Results for films with (110) faces that contain phosphorus: mean nearest-neighbour distance, band gap and work function

For 10 films with (110) faces that contain phosphorus, we calculated the mean nearest-neighbour distance, band gap and work function with r2SCAN, using the unnamed code. The results are collected in the following table.

```
crystal            crystal structure                    film  mean nearest-neighbour distance (Å)  band gap (eV)  work function (eV)
ScAl2GaP4(110)                P4/mmm                  10.3 Å                                 2.48          0.000                 4.7
NbP(110)                      I4_1md                   5.9 Å                                 2.46          0.000                 3.8
Ti10Ta5Bi3P2(110)                  –  12 Å, P at the surface                                 2.77          0.000                 4.1
CuP2(110)                     P2_1/c                   7.1 Å                                 2.23          0.000                 4.7
In3AsP2(110)                    P4mm                  11.3 Å                                 2.58          0.000                 4.4
Sr2SnBiP2(110)                  P4mm                   6.3 Å                                 2.68          0.000                 3.8
IrGeP(110)                    Pmn2_1                  10.1 Å                                 2.33          0.000                 4.9
LaIrP(110)                    I4_1md                   7.3 Å                                 2.53          0.000                 3.3
WP2(110)                        C2/m                   8.7 Å                                 2.37          0.000                 5.0
Au2PbP2(110)                    Cmcm                  12.7 Å                                 2.40          0.000                 4.6
```

The work function and the mean nearest-neighbour distance tend to move in opposite directions: where the work function is larger, the mean nearest-neighbour distance is usually smaller. Ti10Ta5Bi3P2(110) and LaIrP(110) go against this tendency. With a work function of 4.1 eV, Ti10Ta5Bi3P2(110) is above LaIrP(110) (3.3 eV), while the mean nearest-neighbour distance of Ti10Ta5Bi3P2(110), 2.77 Å, is larger than that of LaIrP(110), 2.53 Å. Looking at the mean nearest-neighbour distance column, the values range from 2.23 Å for CuP2(110) up to 2.77 Å for Ti10Ta5Bi3P2(110).